The table below lists the minimum direct gap and mean nearest-neighbour distance of 6 crystals of space group Cccm, all calculated with PBEsol in VASP.

| crystal | minimum direct gap (eV) | mean nearest-neighbour distance (Å) |
|---|---|---|
| SrGa2Te4 | 0.43 | 2.743 |
| Ga2PbTe4 | 0.70 | 2.737 |
| BeS2 | 1.10 | 2.081 |
| SrGa2Se4 | 1.82 | 2.524 |
| Al2PbS4 | 2.59 | 2.369 |
| CaGa2S4 | 2.64 | 2.368 |

The mean nearest-neighbour distance spans a range from 2.081 Å for BeS2 up to 2.743 Å for SrGa2Te4. On the whole, the minimum direct gap is smaller where the mean nearest-neighbour distance is larger. This is a tendency, not a strict law. Al2PbS4 is an exception: its mean nearest-neighbour distance is larger than that of BeS2 (2.369 Å against 2.081 Å), yet its minimum direct gap is larger, 2.59 eV against 1.10 eV.